Computed mean nearest-neighbour distance and surface energy of selected films with (110) faces

For 12 films with (110) faces, the mean nearest-neighbour distance and surface energy were computed with SevenNet-l3i5, using SevenNet. The results are given in the table.

\begin{tabular}{lrrrr}
\hline
crystal & crystal structure & film & mean nearest-neighbour distance (Å) & surface energy (J/m²) \\
\hline
BeO(110) & P4\_2/mnm & 11.4 Å & 1.5955 & 1.221 \\
BP(110) & zinc blende & 6.4 Å & 1.9155 & 1.614 \\
IrO2(110) & I4\_1/amd & 4.1 Å & 1.9365 & 1.158 \\
ScN(110) & rock salt & 8.0 Å & 2.1683 & 2.623 \\
CoNiSi2(110) & Pmm2 & 6.5 Å & 2.2992 & 1.019 \\
Ca3CdO4(110) & P4/mmm & 9.5 Å & 2.3603 & 0.596 \\
AlNi(110) & CsCl type & 12.3 Å & 2.4775 & 1.504 \\
HfRu(110) & CsCl type & 4.5 Å & 2.5146 & 1.785 \\
MnNiSb(110) & half-Heusler & 10.4 Å & 2.5444 & 1.212 \\
W2Mo(110) & C2/m & 9.0 Å & 2.6465 & 4.217 \\
InAs(110) & zinc blende & 10.9 Å & 2.6674 & 0.427 \\
Ti(110) & fcc & 17.2 Å & 2.8074 & 1.361 \\
\hline
\end{tabular}

Of all the crystals listed, Ti(110) has the largest mean nearest-neighbour distance, at 2.8074 Å. The smallest value belongs to BeO(110), at 1.5955 Å. The surface energy and the mean nearest-neighbour distance do not appear to be related in any clear way for these crystals. Compare BeO(110) and MnNiSb(110). Their surface energies are almost equal, 1.221 J/m² and 1.212 J/m², while the mean nearest-neighbour distance is 1.5955 Å for BeO(110) and 2.5444 Å for MnNiSb(110).